**Crystals of four elements: maximum atomic spin moments**

We ran PBEsol in GPAW on 16 crystals of four elements. What came out is the maximum atomic spin moments you see in the table. The geometries here were relaxed with PBE first. These calculations used them as they were. The mean atomic mass is just the formula, worked out. No calculation needed.

| crystal | structure | mean atomic mass (u) | max. spin moment of an atom (μB) |
|---|---|---|---|
| MnGe3Se2S2 | Imm2 | 62 | 4.20 |
| ScFeBi2O6 | R3 | 61 | 3.91 |
| Ba2FeMoO6 | Fm-3m | 52 | 3.66 |
| ZnCr4CdS8 | F-43m | 46 | 2.74 |
| Cr4AlCuS8 | F-43m | 40 | 2.72 |
| Mn2CoCuGe2 | P-6m2 | 63 | 2.70 |
| FeCo2Ni2Ru | Pm | 65 | 2.30 |
| CoCu2SnSe4 | C2 | 78 | 2.01 |
| Ba2SrIrO6 | Fm-3m | 65 | 1.38 |
| Ba2CaOsO6 | Fm-3m | 60 | 1.00 |
| TiAl2Co4W | P4/mmm | 65 | 0.89 |
| HfVCo4Si4 | Cmmm | 58 | 0.87 |
| Hf3VCN3 | Amm2 | 80 | 0.69 |
| Ca3TiAs2C | P-6m2 | 47 | 0.59 |
| Na2CuGe2O6 | P2_1/c | 32 | 0.58 |
| VGaSnC | P3m1 | 63 | 0.00 |

Sort by the mean atomic mass and look at the maximum atomic spin moment. It jumps around. No clear relation.